## Computed volume per atom, band gap and formation energy for crystals that contain zinc

Table 1 lists the volume per atom, band gap and formation energy of 13 crystals that contain zinc, calculated at the LDA level with GPAW.

| crystal | structure | volume per atom (Å³) | band gap (eV) | formation energy (eV/atom) |
|---|---|---|---|---|
| ZnCd2I6 | P-3m1 | 32.29 | 1.6 | −0.8641 |
| Zn2HgTe2Se | I-4m2 | 26.87 | 0.2 | −0.3700 |
| Zn2AsBr | R3m | 23.40 | 0.0 | −0.3912 |
| MgZnSe2 | Pmc2_1 | 23.39 | 1.8 | −0.9397 |
| Zn5HgSe6 | P3m1 | 22.43 | 0.3 | −0.5772 |
| BaZn2As2 | Pnma | 21.71 | 0.0 | −0.6897 |
| ZnGeAs2 | I-42d | 21.70 | 0.2 | −0.1327 |
| ZnAg | R-3m | 14.71 | 0.0 | −0.0428 |
| MgZnPd2 | Heusler | 13.96 | 0.0 | −0.6569 |
| V2ZnCdO7 | C2 | 12.25 | 2.3 | −2.2471 |
| ZnNi | WC type | 11.14 | 0.0 | −0.1826 |
| ZnGeN2 | Pna2_1 | 11.01 | 2.0 | −0.4881 |
| ZnSnO3 | R3c | 10.83 | 1.5 | −1.8789 |

At 32.29 Å³, the volume per atom of ZnCd2I6 is the largest in the table. That of ZnSnO3, 10.83 Å³, is the smallest. In the present data, volume per atom and band gap vary largely independently of each other.

A mean volume per atom of 24.23 Å³ is found for the 3 crystals that contain selenium, and one of 17.30 Å³ for all others. Although their volumes per atom are almost equal, 23.40 Å³ for Zn2AsBr and 23.39 Å³ for MgZnSe2, the band gaps differ markedly: 0.0 eV against 1.8 eV.